We consider 7 crystals that contain hydrogen. Their mean nearest-neighbour distance and band gap were calculated with SIESTA at the PBE+U level and are listed below. The mean atomic mass is not a result of the calculations. It follows directly from the chemical formula.

| crystal | mean atomic mass (u) | mean nearest-neighbour distance (Å) | band gap (eV) |
|---|---|---|---|
| Li2H2SO (Pm) | 10.7 | 1.44 | 3.170 |
| CuPb2H4Cl2O4 (P4mm) | 47.5 | 1.53 | 1.638 |
| Na2H2SO (Pm) | 16.0 | 1.56 | 2.866 |
| MnHO2 (P2_1/c) | 22.0 | 1.38 | 1.599 |
| TaNbH2O6 (R3) | 37.2 | 1.56 | 2.298 |
| CuPb2H4Br2O4 (P4mm) | 54.3 | 1.55 | 1.460 |
| CuPb2H4BrClO4 (P4mm) | 50.9 | 1.54 | 1.408 |

The band gap is largest for Li2H2SO, at 3.170 eV, and smallest for CuPb2H4BrClO4, at 1.408 eV. In general, a higher mean atomic mass goes together with a smaller band gap. An exception is CuPb2H4Cl2O4. Its mean atomic mass of 47.5 u exceeds the 22.0 u of MnHO2, but its band gap, 1.638 eV, is larger than that of MnHO2, 1.599 eV. The 3 crystals that contain lead have a mean band gap of 1.502 eV, while the others have one of 2.483 eV.